### Density of states near the Fermi level and work function of films that contain oxygen: calculated values

The following table holds the density of states near the Fermi level and work function of 15 films that contain oxygen. The values come from calculations in VASP with LDA. Structural relaxation was done in advance, with r2SCAN.

```
crystal       crystal structure    film  DOS within 0.2 eV of the Fermi level (states/eV per atom)  work function (eV)
Pt3O4(111)                Pm-3n   6.4 Å                                                       0.86                 5.9
AuO(001)                   C2/c   7.7 Å                                                       0.83                 6.2
SrCu2O3(100)               Cmmm   9.8 Å                                                       0.64                 4.6
RuO2(100)                rutile  11.2 Å                                                       0.63                 6.0
CuO(101)               P4_2/mmc  10.1 Å                                                       0.62                 5.8
VO2(101)               P4_2/mnm  11.9 Å                                                       0.58                 5.3
IrO2(101)                rutile  12.9 Å                                                       0.56                 5.6
Ba2IrO4(001)             I4/mmm  13.2 Å                                                       0.55                 2.4
TiNbO4(100)                Cmmm  13.2 Å                                                       0.51                 5.2
Zr3O2(10-11)               R-3c  13.8 Å                                                       0.51                 3.2
Sr2CrO4(001)             I4/mmm   6.3 Å                                                       0.44                 2.8
Ba2MoO4(001)             I4/mmm  20.2 Å                                                       0.44                 1.2
LiTiO2(001)            I4_1/amd   6.3 Å                                                       0.29                 2.8
Ba2CuO3(100)               Immm   9.4 Å                                                       0.27                 2.9
Ba2PdO3(001)               Immm  19.8 Å                                                       0.17                 2.6
```

In most cases, a higher density of states near the Fermi level goes with a larger work function. Compared with Ba2CuO3(100), Ba2IrO4(001) has a higher density of states near the Fermi level (0.55 states/eV per atom against 0.27 states/eV per atom) but a work function that is smaller (2.4 eV against 2.9 eV). This pair runs against the tendency. IrO2(101) and Ba2IrO4(001) have nearly the same density of states near the Fermi level (0.56 states/eV per atom and 0.55 states/eV per atom) but clearly different work functions (5.6 eV and 2.4 eV).